Listed here are 11 films that contain phosphorus together with their band gap and surface energy. The calculations used PBE as implemented in SIESTA.

| crystal | crystal structure | film | band gap (eV) | surface energy (J/m²) |
|---|---|---|---|---|
| AlGa2P3(100) | Cmc2_1 | 17.5 Å | 1.60 | 0.7 |
| In3AsPN(11-20) | P3m1 | 4.0 Å | 1.57 | 0.3 |
| In5As4P(100) | I-4m2 | 8.7 Å | 0.95 | 0.5 |
| Al3GaAs3P(11-20) | R3m | 10.0 Å | 0.85 | 0.8 |
| In3SbP2(100) | I-4m2 | 8.8 Å | 0.72 | 0.5 |
| SrCa2BiP(110) | P4/mmm | 6.1 Å | 0.61 | 0.4 |
| Sr4In2PN(010) | Amm2 | 9.8 Å | 0.00 | 0.7 |
| Nb2As3P(100) | C2/m | 9.2 Å | 0.00 | 0.9 |
| TaNbP2(010) | Cm | 5.0 Å | 0.00 | 2.8 |
| Ir2P(111) | antifluorite | 9.7 Å | 0.00 | 2.1 |
| Nb2BP(11-20) | P6_3/mmc | 5.0 Å | 0.00 | 2.8 |

Split by whether they contain niobium, the crystals differ in mean surface energy: 2.2 J/m² for those 3, 0.8 J/m² for the others. As a rule, the entries with a higher surface energy are those with a smaller band gap. The trend does not hold for AlGa2P3(100) and SrCa2BiP(110). Although the surface energy of AlGa2P3(100) is higher (0.7 J/m² versus 0.4 J/m²), its band gap is larger (1.60 eV versus 0.61 eV).